Table of band gaps for crystals of space group Fm-3m

The table lists band gaps for 14 crystals of space group Fm-3m, calculated with TPSS in VASP 6.6.1. The crystal structures had been relaxed with PBE before these calculations. The mean atomic mass requires no calculation, only the formula.

| crystal | band gap (eV) | mean atomic mass (u) |
|---|---|---|
| Cs2AuPtO6 | 0.0 | 75.39 |
| GaSn3 | 0.0 | 106.46 |
| Ba2TiTaO6 | 0.0 | 59.95 |
| Sc2AlFeO6 | 0.0 | 26.87 |
| Mn3Al | 0.0 | 47.95 |
| Li3Sb | 0.8 | 35.65 |
| Li3As | 1.3 | 23.94 |
| Sr2FeH6 | 1.5 | 26.35 |
| Sr2ZnMoO6 | 2.2 | 43.26 |
| Ba2ZrTiO6 | 2.4 | 50.97 |
| Ba2TiSnO6 | 2.8 | 53.72 |
| Rb2ScAgBr6 | 2.9 | 80.32 |
| Sr2HfSnO6 | 3.9 | 56.84 |
| Cs2CdFeC6N6 | 4.3 | 36.89 |

Band gap and mean atomic mass show no clear relation in this table.